Calculated ionisation energy and band gap of films with (11-20) faces that contain phosphorus

The table below lists the ionisation energy and band gap of 6 films with (11-20) faces that contain phosphorus, all calculated with PBEsol in GPAW 26.7.0. The atomic positions and cell shapes come from an earlier relaxation with PBE.

```
crystal	crystal structure	film	ionisation energy (eV)	band gap (eV)
Ga4BiSbP2(11-20)	–	8 Å, Bi at the surface	4.595	1.003
GaInSbP(11-20)	R3m	8.6 Å	4.737	0.877
Ga2AsP(11-20)	P3m1	7.9 Å	5.334	1.567
Ga3InP4(11-20)	P3m1	9.9 Å	5.351	1.499
BP(11-20)	wurtzite	8.0 Å	5.662	1.032
AlGaInP3(11-20)	P3m1	4.0 Å	5.673	2.063
```

If we order the crystals by ionisation energy, the band gap mostly increases along the list as well. Check BP(11-20) and Ga2AsP(11-20) for yourself. BP(11-20) has the higher ionisation energy (5.662 eV, against 5.334 eV for Ga2AsP(11-20)), yet its band gap (1.032 eV) is smaller than that of Ga2AsP(11-20) (1.567 eV).